# Crystals that contain tin: transverse speed of sound, bulk modulus and elastic constant C33

I ran PBEsol calculations in the unnamed plane-wave code for 18 crystals that contain tin, and the table collects the resulting transverse speed of sound, bulk modulus and elastic constant C33.

| crystal | structure | transverse speed of sound (km/s) | bulk modulus (GPa) | C33 (GPa) |
|---|---|---|---|---|
| SiSn5 | P-3m1 | 2.07 | 45 | 84.4 |
| InSn | NiAs type | 1.13 | 46 | 65.8 |
| SiSn | R-3m | 2.11 | 53 | 114.1 |
| SnPb6S7 | R-3m | 2.12 | 60 | 86.3 |
| Mg2SnS3 | P-3m1 | 3.27 | 71 | 126.5 |
| Cd2SnS3 | P-3m1 | 2.31 | 76 | 107.0 |
| Th5Sn3 | P6_3/mcm | 1.87 | 77 | 130.0 |
| NiSn2 | P-3m1 | 1.79 | 78 | 146.3 |
| InNiSn | I4/mmm | 2.21 | 88 | 193.9 |
| CuAgSn | R3m | 1.54 | 90 | 145.9 |
| AgPdSn2 | P-3m1 | 1.63 | 93 | 146.9 |
| SnN3 | R-3m | 2.89 | 106 | 190.9 |
| In2Ni3Sn | P6/mmm | 2.53 | 124 | 222.0 |
| Ba2SnPbO6 | P4/mmm | 3.20 | 128 | 249.0 |
| Zr2SnC | P6_3/mmc | 3.49 | 140 | 250.3 |
| NaLaSn2O6 | P4/mmm | 3.57 | 160 | 295.3 |
| ZrSn2N4 | R3m | 3.47 | 186 | 308.2 |
| Ti3SnPb2O9 | P-3m1 | 3.56 | 191 | 320.4 |

The bulk modulus is highest for Ti3SnPb2O9, with 191 GPa, and lowest for SiSn5, with 45 GPa. The bulk modulus and the elastic constant C33 broadly move together here. A higher bulk modulus usually means a higher elastic constant C33, though not in every case.

The trend does not hold everywhere. AgPdSn2 has a higher bulk modulus than InNiSn (93 GPa vs. 88 GPa), and still its elastic constant C33 (146.9 GPa) is lower than that of InNiSn (193.9 GPa). Among the crystals, 3 contain oxygen. Their average bulk modulus is 160 GPa, against 89 GPa for the rest of the table.

Calculations of this kind do not tell us whether all of these crystals can actually be made, and some of them exist only on paper.